**Crystals of space group Pm-3m: calculated entropy at 298 K and longitudinal speed of sound**

For 8 crystals of space group Pm-3m, we calculated the entropy at 298 K and longitudinal speed of sound with PET-OMAD-S, using UPET 0.3.1, and the results are collected in the table below. The mean atomic mass is included for reference and is obtained from the formula alone, not from the calculations.

\begin{tabular}{lrrr}
\hline
crystal & mean atomic mass (u) & entropy at 298 K (J/(K·mol of atoms)) & longitudinal speed of sound (km/s) \\
\hline
SrB6 & 21.78 & 11 & 9.1 \\
Mg8Si3Sn & 33.12 & 28 & 6.3 \\
ScRh3B & 72.90 & 28 & 6.0 \\
Sc3InO & 53.14 & 27 & 5.9 \\
Y4Bi3As & 132.19 & 43 & 3.8 \\
RbK3Cl4 & 43.07 & 44 & 3.7 \\
Ba4Te3Se & 126.39 & 50 & 3.2 \\
SrPb3Se4 & 128.14 & 50 & 3.2 \\
\hline
\end{tabular}

In general, the entropy at 298 K is lower where the longitudinal speed of sound is higher, although the trend is not strict. An exception is Mg8Si3Sn: its longitudinal speed of sound is higher than that of Sc3InO (6.3 km/s against 5.9 km/s), yet its entropy at 298 K is higher (28 J/(K·mol of atoms) against 27 J/(K·mol of atoms)).